Crystals of space group Amm2 that contain nitrogen compared by density and mean nearest-neighbour distance

What follows is a table of 8 crystals of space group Amm2 that contain nitrogen. For each, the density and mean nearest-neighbour distance come from calculations with rev-vdW-DF2, carried out in CP2K.

| crystal | density (g/cm³) | mean nearest-neighbour distance (Å) |
|---|---|---|
| Ti3VW2N6 | 9.431 | 2.11 |
| HgSbI2N | 5.781 | 2.40 |
| Ta2WCN2 | 14.354 | 2.06 |
| Ta2NbCN2 | 11.838 | 2.10 |
| ZrHf3N2 | 11.680 | 2.23 |
| Ta2VCN2 | 11.375 | 2.01 |
| Ti3Ta2VN6 | 9.148 | 2.12 |
| TaNb4CN4 | 9.321 | 2.23 |

The density ranges from 5.781 g/cm³ for HgSbI2N up to 14.354 g/cm³ for Ta2WCN2. There is a general tendency in the table for a larger mean nearest-neighbour distance to go along with a lower density. The tendency does not hold everywhere. Compared with Ta2VCN2, Ta2NbCN2 has a larger mean nearest-neighbour distance (2.10 Å against 2.01 Å) but a higher density (11.838 g/cm³ against 11.375 g/cm³). The tendency does not hold for ZrHf3N2 and Ti3VW2N6 either. Here ZrHf3N2 is the crystal with the larger mean nearest-neighbour distance, 2.23 Å as opposed to 2.11 Å, while its density (11.680 g/cm³) is higher than that of Ti3VW2N6 (9.431 g/cm³). If we separate the 4 crystals that contain carbon from the rest, the mean density comes to 11.722 g/cm³ for that group and 9.010 g/cm³ for the others.